This data set lists the band gap and effective hole mass of 7 crystals of three elements, all calculated with PW91 in Quantum ESPRESSO. The geometries were not relaxed with the method used for the values here, but with PBE.

| crystal | structure | band gap (eV) | hole mass (mₑ) |
|---|---|---|---|
| TiGeO4 | Pmmm | 1.3 | 1.79 |
| La4S3N2 | Pnnm | 1.2 | 1.24 |
| K6HgTe4 | P6_3mc | 1.3 | 0.78 |
| La4Te3N2 | Pnnm | 0.7 | 0.71 |
| TiSiC2 | P6_3mc | 1.0 | 0.59 |
| BaB2C6 | Amm2 | 0.4 | 0.28 |
| Al4BiSb3 | P-4m2 | 0.7 | 0.11 |

Crystals with a larger band gap mostly have a larger effective hole mass as well, though not in every case. Compare K6HgTe4 with La4S3N2. Although K6HgTe4 has the larger band gap (1.3 eV, against 1.2 eV for La4S3N2), its effective hole mass of 0.78 mₑ is smaller than the 1.24 mₑ of La4S3N2.